## Density of states near the Fermi level and lattice parameter a of crystals of space group P6/mmm that contain silver: calculated values

This table contains 6 crystals of space group P6/mmm that contain silver. Their density of states near the Fermi level and lattice parameter a were computed in the unnamed code with r2SCAN. The mean atomic mass in the table is not a result of the calculations but follows from the formula.

```
crystal   DOS within 0.2 eV of the Fermi level (states/eV per atom)  a (Å)  mean atomic mass (u)
LaAg2                                                           0.8   4.80                 118.2
In2Ni3Ag                                                        0.8   5.17                  85.6
LaAg3B2                                                         0.5   5.90                  80.7
SrGa2Ag3                                                        0.5   5.79                  91.8
SrAg5                                                           0.4   5.72                 104.5
AgC6                                                            0.1   4.24                  25.7
```

No consistent trend of the density of states near the Fermi level with the lattice parameter a could be identified in the table. Of all entries, LaAg3B2 has the largest lattice parameter a, at 5.90 Å, while AgC6 has the smallest, at 4.24 Å.